Crystals that contain antimony compared by band gap and effective hole mass

The table lists band gap and effective hole mass for 14 crystals that contain antimony, calculated with mBJ in VASP. These calculations start from structures that had already been relaxed with PBE.

```
crystal             band gap (eV)  hole mass (mₑ)
Sr4Sb2O (I4/mmm)              1.5           0.369
K2LiSb (Cmcm)                 1.8           2.276
GaSb (zinc blende)            0.5           0.076
K2AgSb (Cmcm)                 1.9           2.113
In4SbAsP2 (P-42m)             0.4           0.112
In2SbP (Cm)                   0.3           0.089
TaSbO5 (Cc)                   3.2           4.275
Ge2BiSbSe5 (Cm)               0.5           0.262
TaNbSb2O10 (P1)               3.2           4.445
TaSbO5 (Cmmm)                 2.1           2.801
Al3InSb2P2 (Cm)               1.4           0.263
Al3SbAs2 (P3m1)               1.3           0.286
Al5Sb2As2P (Cm)               1.5           0.371
K6BiSbS8 (Cm)                 2.0           2.522
```

In most pairs, the crystal with the larger band gap also has the larger effective hole mass. GaSb and In4SbAsP2 go against this. The band gap is 0.5 eV for GaSb and 0.4 eV for In4SbAsP2, while the effective hole mass is 0.076 mₑ for GaSb and 0.112 mₑ for In4SbAsP2, so GaSb has the smaller effective hole mass despite its larger band gap. The effective hole mass ranges from 0.076 mₑ for GaSb up to 4.445 mₑ for TaNbSb2O10. Averaged over the 3 crystals that contain tantalum, the effective hole mass is 3.840 mₑ, against 0.794 mₑ for the rest.